The following table collects calculated density of states near the Fermi level and maximum atomic spin moment for 8 crystals that contain nickel. We obtain them with PBEsol in SIESTA. We use crystal structures that r2SCAN relaxed beforehand. Unlike the other columns, the mean atomic mass comes from the formula alone, not from the calculations.

```
crystal,mean atomic mass (u),DOS within 0.2 eV of the Fermi level (states/eV per atom),max. spin moment of an atom (μB)
Ni4PdPt2 (R3m),104.48,1.653,0.85
Fe3Ni3Pt2 (P-4m2),91.72,0.933,2.93
NiCu9 (P-6m2),63.06,0.410,0.17
La2NiO4 (I4/mmm),57.22,0.233,0.71
Fe9Ni (P-6m2),56.13,1.191,2.62
In2NiO4 (I4/mmm),50.33,0.235,0.49
SrNi3O4 (P4/mmm),40.96,0.628,0.76
Sc2NiO4 (I4/mmm),30.37,0.197,0.51
```

Of all entries, Fe3Ni3Pt2 has the largest maximum atomic spin moment, at 2.93 μB, and NiCu9 the smallest maximum atomic spin moment, at 0.17 μB. Crystals with a larger maximum atomic spin moment mostly have a higher density of states near the Fermi level as well. Compare Fe3Ni3Pt2 with Ni4PdPt2: the maximum atomic spin moment is 2.93 μB for Fe3Ni3Pt2 and 0.85 μB for Ni4PdPt2, while the density of states near the Fermi level is 0.933 states/eV per atom and 1.653 states/eV per atom. So the crystal with the larger maximum atomic spin moment here has the lower density of states near the Fermi level. The mean maximum atomic spin moment is 0.62 μB among the 4 crystals that contain oxygen, compared with 1.64 μB among the others.